The table lists Poisson's ratio and band gap for 13 crystals that contain tin. All values were calculated at the r2SCAN level with VASP 6.6.1.

| crystal | structure | Poisson's ratio | band gap (eV) |
|---|---|---|---|
| GeSn | P-3m1 | 0.279 | 0.00 |
| NiPd2Sn | P4/mmm | 0.325 | 0.00 |
| Ge3Sn | P-4m2 | 0.218 | 0.00 |
| Si5GeSn2 | Amm2 | 0.223 | 0.28 |
| Ca3SnSe4 | Pm-3m | 0.243 | 0.29 |
| MgSnPbTe3 | P3m1 | 0.273 | 0.30 |
| ZrFe2Sn | Heusler | 0.243 | 0.42 |
| Si2Sn | I-4m2 | 0.226 | 0.43 |
| Si3Ge4Sn | P-43m | 0.210 | 0.50 |
| GeSnO4 | P-42_1m | 0.275 | 1.78 |
| GeSnS4 | I-4 | 0.251 | 2.61 |
| Hf2SiSnO8 | Pmmm | 0.303 | 2.65 |
| Mg4SiSnO8 | F-43m | 0.277 | 3.96 |

The values of band gap give no clear indication of Poisson's ratio here. Band gap is almost equal for GeSnS4 (2.61 eV) and Hf2SiSnO8 (2.65 eV), whereas Poisson's ratio is 0.251 and 0.303 respectively. Mean Poisson's ratio: 0.285 for the 3 crystals that contain oxygen, 0.249 for the rest. Of all entries, NiPd2Sn has the highest Poisson's ratio, at 0.325, and Si3Ge4Sn the lowest, at 0.210. Not all of these crystals are necessarily makeable. The calculations do not address this, and some crystals exist only on paper.